The following table gathers calculated band gaps for 10 crystals that contain caesium. The calculations were performed in VASP at the PBE level. The geometries used here are those obtained from an earlier relaxation with PBEsol. Unlike the other columns, the mean atomic mass is fixed by the formula alone and was not calculated.

| crystal | structure | mean atomic mass (u) | band gap (eV) |
|---|---|---|---|
| Cs2CoAgF6 | Fm-3m | 54.66 | 0.000 |
| Cs4PF | Pmn2_1 | 96.94 | 0.000 |
| Cs2HfTiBr6 | P-3m1 | 97.16 | 0.000 |
| CsRbSn2I6 | P4/mmm | 121.72 | 0.188 |
| CsLiGe2 | Imm2 | 71.28 | 0.190 |
| CsAgO | I4/mmm | 85.59 | 1.503 |
| Cs2Te | Fdd2 | 131.14 | 1.973 |
| Cs6RbKI4Br4 | C2/m | 109.33 | 3.926 |
| Cs2BrCl | P4/mmm | 95.29 | 4.878 |
| Cs2CaF4 | I4/mmm | 54.56 | 6.384 |

A similar mean atomic mass does not guarantee a similar band gap: Cs2CoAgF6 (54.66 u) and Cs2CaF4 (54.56 u) have band gaps of 0.000 eV and 6.384 eV respectively. The band gap does not appear to follow the mean atomic mass in any consistent way here.